Calculations with GPAW at the PBEsol level yielded the band gap and electron affinity reported below for 8 films that contain gallium.

| crystal | crystal structure | film | band gap (eV) | electron affinity (eV) |
|---|---|---|---|---|
| Ga3InP4(010) | Cm | 5.9 Å | 0.42 | 4.9 |
| GaAlSb2(100) | P-4m2 | 15.2 Å | 0.46 | 4.2 |
| Ga2Se3(0001) | R-3c | 8.8 Å | 0.48 | 5.4 |
| GaSb(110) | zinc blende | 4.3 Å | 0.93 | 3.9 |
| GaIn2AsP2(100) | Imm2 | 8.2 Å | 1.16 | 3.9 |
| Ga5SbAs4(010) | Cm | 4.1 Å | 1.41 | 3.8 |
| Ga3InO6(100) | – | 12 Å, In at the surface | 2.12 | 4.8 |
| LiGaS2(11-20) | P3m1 | 3.8 Å | 3.16 | 3.4 |

Of all entries, LiGaS2(11-20) shows the largest band gap, 3.16 eV, and Ga3InP4(010) the smallest, 0.42 eV. In general, a larger electron affinity goes along with a smaller band gap in this set. For Ga3InO6(100) and GaSb(110) the tendency does not hold. With 4.8 eV, the electron affinity of Ga3InO6(100) is larger than the 3.9 eV of GaSb(110), yet its band gap, 2.12 eV, is larger than 0.93 eV.